Each row is one of 8 crystals that contain aluminium, and the columns give its mean nearest-neighbour distance and effective electron mass as calculated with PBEsol using VASP.

| crystal | mean nearest-neighbour distance (Å) | electron mass (mₑ) |
|---|---|---|
| Mg2Al3GaO8 (Cm) | 1.905 | 0.329 |
| Al3Ga2InAs6 (P1) | 2.465 | 0.065 |
| Al3Ga5N8 (P3m1) | 1.917 | 0.227 |
| Ga3AlAs4 (Amm2) | 2.452 | 0.043 |
| HfZnAl2N4 (Pm) | 1.920 | 0.320 |
| Sc2AlIn3N6 (P31m) | 2.020 | 0.205 |
| AlPO4 (P3_121) | 1.570 | 0.511 |
| Zn2Al3InO8 (Cm) | 1.887 | 0.287 |

Where the mean nearest-neighbour distance is larger, the effective electron mass is usually smaller. An exception is Mg2Al3GaO8: its mean nearest-neighbour distance is larger than that of Zn2Al3InO8 (1.905 Å against 1.887 Å), yet its effective electron mass is larger (0.329 mₑ against 0.287 mₑ).

The largest effective electron mass in the table belongs to AlPO4 (0.511 mₑ), the smallest to Ga3AlAs4 (0.043 mₑ). The 3 crystals that contain oxygen have a mean effective electron mass of 0.376 mₑ, the others one of 0.172 mₑ.